### Summary: change in volume per atom and distance to the site's neighbours of point defects in crystals that contain oxygen

For 6 point defects in crystals that contain oxygen I computed the change in volume per atom and distance to the site's neighbours with MACE-MPA-0 in MACE 0.3.16. The table gives the results.

| crystal | crystal structure | defect | change in volume (%) | mean distance to neighbours (Å) |
|---|---|---|---|---|
| SiO2 | P3_221 | 16.7% N | 6.833 | 1.684 |
| MgZnO2 | P3m1 | 16.7% Al | -0.079 | 1.814 |
| Ba2ZrTiO6 | Fm-3m | Fe-doped, cell of 40 atoms | 0.263 | 2.050 |
| AgO | P4_2/mmc | 12.5% Li | -3.482 | 2.121 |
| Mg5ZnO6 | Amm2 | 3.33% Li | -0.402 | 2.125 |
| Cu2O | P4_2/nnm | 25% F, +1.2% biaxial strain in the (001) plane | -0.148 | 2.300 |

The largest change in volume per atom I found is that of SiO2 with 16.7% N (6.833 %). The smallest change in volume per atom is that of AgO with 12.5% Li (-3.482 %). As a tendency, the crystals whose distance to the site's neighbours is larger have a smaller change in volume per atom. This does not hold for Cu2O with 25% F and AgO with 12.5% Li. With 2.300 Å against 2.121 Å, Cu2O with 25% F has the larger distance to the site's neighbours, yet its change in volume per atom is larger: -0.148 % against -3.482 %.